### Calculated shear modulus and longitudinal speed of sound of crystals of space group Cmmm

This table gives calculated values of the shear modulus and longitudinal speed of sound for 16 crystals of space group Cmmm. The calculations used PET-OMat-S as implemented in UPET 0.3.1.

| crystal | shear modulus (GPa) | longitudinal speed of sound (km/s) |
|---|---|---|
| Pb4TeSeS2 | 22.49 | 3.18 |
| HfW | 43.61 | 3.73 |
| ZrW | 23.94 | 3.92 |
| Ge3SnSe4 | 30.54 | 4.10 |
| Cd3SnS4 | 28.61 | 4.28 |
| MnCr2Ni2Pt3 | 94.61 | 4.59 |
| Mn3Co2PtGe6 | 74.26 | 5.44 |
| SrCo2O3 | 58.27 | 5.46 |
| Al3Rh5 | 78.96 | 5.82 |
| ZrCoH2 | 67.78 | 5.83 |
| Mn3Co2NiGe6 | 82.04 | 5.87 |
| CoNiF4 | 40.31 | 5.91 |
| HfTaCo4Si4 | 93.94 | 5.96 |
| Al6CoRh2Ru3 | 103.55 | 6.55 |
| TaV4RuO12 | 96.90 | 7.56 |
| NbCrO4 | 82.13 | 7.76 |

Crystals with a higher longitudinal speed of sound tend to have a higher shear modulus as well. The trend does not hold everywhere. Compared with MnCr2Ni2Pt3, CoNiF4 has a higher longitudinal speed of sound (5.91 km/s against 4.59 km/s), but its shear modulus is lower (40.31 GPa against 94.61 GPa). The same holds for Cd3SnS4 and HfW: although Cd3SnS4 has a higher longitudinal speed of sound, 4.28 km/s compared with 3.73 km/s, its shear modulus (28.61 GPa) is lower than that of HfW (43.61 GPa). The highest longitudinal speed of sound in the table belongs to NbCrO4 (7.76 km/s), the lowest to Pb4TeSeS2 (3.18 km/s). For CoNiF4 the longitudinal speed of sound is 5.91 km/s and for HfTaCo4Si4 it is 5.96 km/s, almost the same. Their shear modulus, at 40.31 GPa and 93.94 GPa, is clearly different.